The table lists the distance to the site's neighbours, gap between filled and empty levels and change in volume per atom of 7 point defects in crystals that contain oxygen, calculated with PBE in Quantum ESPRESSO.

| crystal | crystal structure | defect | mean distance to neighbours (Å) | gap between filled and empty levels (eV) | change in volume (%) |
|---|---|---|---|---|---|
| HfO2 | P2_1/c | Cu-doped, cell of 24 atoms | 2.17 | 0.154 | -0.845 |
| La2O3 | P-3m1 | F-doped, +1% biaxial strain in the (0001) plane, cell of 30 atoms | 2.85 | 0.000 | 0.155 |
| SiGe3O8 | P2/m | 3.12% N | 1.89 | 0.850 | 0.464 |
| TiSiO4 | Pnc2 | Zr-doped, cell of 24 atoms | 2.09 | 2.354 | 2.715 |
| MnO2 | P4_2nm | Pb-doped, cell of 36 atoms | 2.11 | 0.388 | 4.375 |
| Ba2PbO4 | I4/mmm | 25% F | 2.50 | 0.000 | 8.774 |
| GaIn3O6 | R3 | 16.7% P | 2.38 | 0.000 | 22.488 |

As the gap between filled and empty levels rises, the distance to the site's neighbours mostly drops, though not in every case. Zr-doped TiSiO4 runs against this trend: its gap between filled and empty levels is larger than that of SiGe3O8 with 3.12% N (2.354 eV against 0.850 eV), yet its distance to the site's neighbours, at 2.09 Å, is larger than the 1.89 Å of SiGe3O8 with 3.12% N.